Table of density of states near the Fermi level and maximum atomic spin moment for crystals of space group P-6m2

I calculated the density of states near the Fermi level and maximum atomic spin moment of 11 crystals of space group P-6m2 with LDA, using GPAW, and collected the results in the table below. The column with the mean atomic mass comes from the formulas, not from the calculations.

```
crystal   DOS within 0.2 eV of the Fermi level (states/eV per atom)  mean atomic mass (u)  max. spin moment of an atom (μB)
MnZnO2                                                          0.3                    38                              4.15
ZnFeO2                                                          0.7                    38                              3.43
ZnCoO2                                                          0.6                    39                              2.40
ZnInCo4                                                         1.6                    69                              1.43
InTlCo4                                                         1.8                    92                              1.34
GaInCo4                                                         1.7                    70                              1.25
AlInCo4                                                         1.7                    63                              1.20
CoNiRu2                                                         1.1                    80                              0.70
VCu2BrN2                                                        0.8                    48                              0.22
ReTeSe                                                          0.9                   131                              0.00
ReMoTe4                                                         0.6                   132                              0.00
```

- I split the table into the 3 crystals that contain oxygen and the others. The mean maximum atomic spin moment is 3.33 μB for the first group and 0.77 μB for the second.
- The maximum atomic spin moment and the mean atomic mass tend to run against each other: where the maximum atomic spin moment is larger, the mean atomic mass is mostly lower.
- Against this tendency, the mean atomic mass of InTlCo4 (92 u) is higher than that of VCu2BrN2 (48 u), although InTlCo4 has a larger maximum atomic spin moment (1.34 μB against 0.22 μB).